The table covers 14 crystals of space group I-42m that contain oxygen. Its columns give the lattice parameter c and minimum optical phonon frequency, as calculated with PBE in VASP 6.6.1. The mean atomic mass depends only on the formula. The calculations do not affect it.

| crystal | c (Å) | min. optical phonon at Γ (cm⁻¹) | mean atomic mass (u) |
|---|---|---|---|
| TiSn3O8 | 10.910 | -99 | 44.33 |
| Zr3TiO8 | 10.558 | 95 | 37.46 |
| MgZn3O4 | 9.240 | 135 | 35.56 |
| Cs3NbO8 | 8.538 | 33 | 51.64 |
| BaSrZr2O6 | 8.460 | -52 | 50.34 |
| NaLaZr2O6 | 8.389 | -126 | 44.03 |
| BaSrHf2O6 | 8.376 | 17 | 67.79 |
| Na3NbO8 | 8.070 | -49 | 24.16 |
| KLaTi2O6 | 7.937 | -120 | 36.97 |
| SrTi2SnO6 | 7.931 | -171 | 39.81 |
| SrTi2PbO6 | 7.927 | -161 | 48.65 |
| LaYAl2O6 | 7.601 | -131 | 37.78 |
| LaScAl2O6 | 7.491 | -208 | 33.38 |
| LuScAl2O6 | 7.289 | -250 | 36.99 |

Among these crystals, the minimum optical phonon frequency is highest for MgZn3O4 and lowest for LuScAl2O6. The values are 135 cm⁻¹ and -250 cm⁻¹. Most crystals with a higher minimum optical phonon frequency also show a larger lattice parameter c.

Cs3NbO8 goes against this tendency when set beside TiSn3O8. Its minimum optical phonon frequency is higher (33 cm⁻¹ against -99 cm⁻¹). Its lattice parameter c is smaller (8.538 Å against 10.910 Å). The comparison of BaSrHf2O6 with BaSrZr2O6 also runs against the tendency. The minimum optical phonon frequency of BaSrHf2O6 is 17 cm⁻¹, and that of BaSrZr2O6 is -52 cm⁻¹. The lattice parameter c of BaSrHf2O6, however, is smaller, at 8.376 Å compared with 8.460 Å. The table holds 3 crystals that contain aluminium. The mean minimum optical phonon frequency is -196 cm⁻¹ for these and -45 cm⁻¹ for the rest. The phonon frequencies are given in the table. Any negative entry is an imaginary frequency. Such a frequency indicates that the structure is not stable in this form.